Computed values of mean nearest-neighbour distance and density for crystals of three elements

This table records the mean nearest-neighbour distance and density calculated for 12 crystals of three elements. The chgnet package was used with CHGNet 0.3.0 throughout. No calculation was needed for the mean atomic mass, which followed from the formula.

```json
[
  {"crystal": "Zr3HfS8 (P1)", "mean atomic mass (u)": 59.05, "mean nearest-neighbour distance (Å)": 2.590, "density (g/cm³)": 4.75},
  {"crystal": "NaCu4S4 (P-3m1)", "mean atomic mass (u)": 45.05, "mean nearest-neighbour distance (Å)": 2.314, "density (g/cm³)": 4.39},
  {"crystal": "Cs2PtI6 (Fm-3m)", "mean atomic mass (u)": 135.81, "mean nearest-neighbour distance (Å)": 3.034, "density (g/cm³)": 5.03},
  {"crystal": "Ba3PbO (Pm-3m)", "mean atomic mass (u)": 127.04, "mean nearest-neighbour distance (Å)": 3.006, "density (g/cm³)": 6.17},
  {"crystal": "MgHfO3 (cubic perovskite)", "mean atomic mass (u)": 50.16, "mean nearest-neighbour distance (Å)": 2.203, "density (g/cm³)": 6.18},
  {"crystal": "CuAsF4 (Cmmm)", "mean atomic mass (u)": 35.74, "mean nearest-neighbour distance (Å)": 2.106, "density (g/cm³)": 4.23},
  {"crystal": "In6Ni5Ag (Pmmm)", "mean atomic mass (u)": 90.85, "mean nearest-neighbour distance (Å)": 2.631, "density (g/cm³)": 8.23},
  {"crystal": "TiVO4 (Pmn2_1)", "mean atomic mass (u)": 27.13, "mean nearest-neighbour distance (Å)": 1.895, "density (g/cm³)": 3.85},
  {"crystal": "PbZrO3 (Amm2)", "mean atomic mass (u)": 69.28, "mean nearest-neighbour distance (Å)": 2.113, "density (g/cm³)": 7.52},
  {"crystal": "Sc3In2N5 (R-3m)", "mean atomic mass (u)": 43.45, "mean nearest-neighbour distance (Å)": 2.285, "density (g/cm³)": 5.98},
  {"crystal": "InAgO3 (R3m)", "mean atomic mass (u)": 54.14, "mean nearest-neighbour distance (Å)": 2.102, "density (g/cm³)": 6.69},
  {"crystal": "NaMnO2 (P-1)", "mean atomic mass (u)": 27.48, "mean nearest-neighbour distance (Å)": 2.071, "density (g/cm³)": 4.04}
]
```

The calculated density was highest for In6Ni5Ag (8.23 g/cm³) and lowest for TiVO4 (3.85 g/cm³). In most cases, a higher density went with a higher mean atomic mass. InAgO3 and Cs2PtI6 went against this. With a density of 6.69 g/cm³, InAgO3 exceeded Cs2PtI6, at 5.03 g/cm³, yet the mean atomic mass of InAgO3 was 54.14 u and thus lower than the 135.81 u of Cs2PtI6. The lower density of Cs2PtI6 came from the room its atoms took up, 44.867 Å³ per atom against 13.443 Å³ for InAgO3. This outweighed their higher mass. A mean density of 6.97 g/cm³ was found for the 3 crystals that contain indium, compared with 5.13 g/cm³ for the remaining ones.